For this table I ran Quantum ESPRESSO with PBE on 9 films with (110) faces and took their mean nearest-neighbour distance, ionisation energy, surface energy and electron affinity from the output.

```
crystal	crystal structure	film	mean nearest-neighbour distance (Å)	ionisation energy (eV)	surface energy (J/m²)	electron affinity (eV)
Cs2PbCl6(110)	Fm-3m	7.7 Å	2.801	7.294	0.07	5.74
In2Si2O7(110)	C2/m	15.7 Å	1.733	7.236	0.78	5.09
ZnBeO2(110)	I-42d	4.6 Å	1.652	6.234	1.05	3.53
CdS(110)	zinc blende	8.4 Å	2.507	6.010	0.34	4.37
KCl(110)	rock salt	11.3 Å	3.112	5.775	0.26	1.48
CdTe(110)	zinc blende	7.0 Å	2.823	5.281	0.22	3.84
SnS(110)	Pnma	3.8 Å	2.592	5.253	0.20	4.22
RbAu(110)	CsCl type	11.9 Å	3.568	3.567	0.15	2.66
LuN(110)	rock salt	10.1 Å	2.212	3.042	2.47	2.40
```

I get the largest mean nearest-neighbour distance for RbAu(110) (3.568 Å) and the smallest mean nearest-neighbour distance for ZnBeO2(110) (1.652 Å). As far as I can see, mean nearest-neighbour distance tends to drop as surface energy rises in this set. One case that goes against this is KCl(110) and Cs2PbCl6(110): KCl(110) has the higher surface energy of the two (0.26 J/m² against 0.07 J/m²), yet its mean nearest-neighbour distance of 3.112 Å is larger than the 2.801 Å of Cs2PbCl6(110).